Calculations with MACE-MPA-0+D3(BJ) in MACE gave the mean nearest-neighbour distance and surface energy of 10 films that contain bismuth, which the table reports.

| crystal | crystal structure | film | mean nearest-neighbour distance (Å) | surface energy (J/m²) |
|---|---|---|---|---|
| BiSbO4(010) | Cmmm | 7.4 Å | 2.051 | 0.53 |
| Mg3Bi2(11-20) | P-3m1 | 4.7 Å | 2.936 | 0.57 |
| Bi4PClO4(010) | C2/m | 3.8 Å | 2.265 | 0.60 |
| NbBiO4(010) | P2/c | 17.2 Å | 1.997 | 0.68 |
| GaBiO3(001) | C2/m | 13.8 Å | 2.041 | 0.70 |
| NbSi2BiO8(100) | I-4m2 | 6.9 Å | 1.736 | 0.74 |
| Sr4Bi2O(100) | I4/mmm | 7.6 Å | 2.848 | 0.82 |
| NaBiS2(11-20) | R-3m | 6.0 Å | 2.787 | 0.83 |
| Li2NbBiO6(11-20) | R-3 | 7.8 Å | 1.958 | 1.04 |
| YPtBi(110) | half-Heusler | 7.2 Å | 2.842 | 1.38 |

Ordering the crystals by mean nearest-neighbour distance gives no recognisable order in the surface energy. Of all entries, Mg3Bi2(11-20) has the largest mean nearest-neighbour distance (2.936 Å) and NbSi2BiO8(100) the smallest mean nearest-neighbour distance (1.736 Å).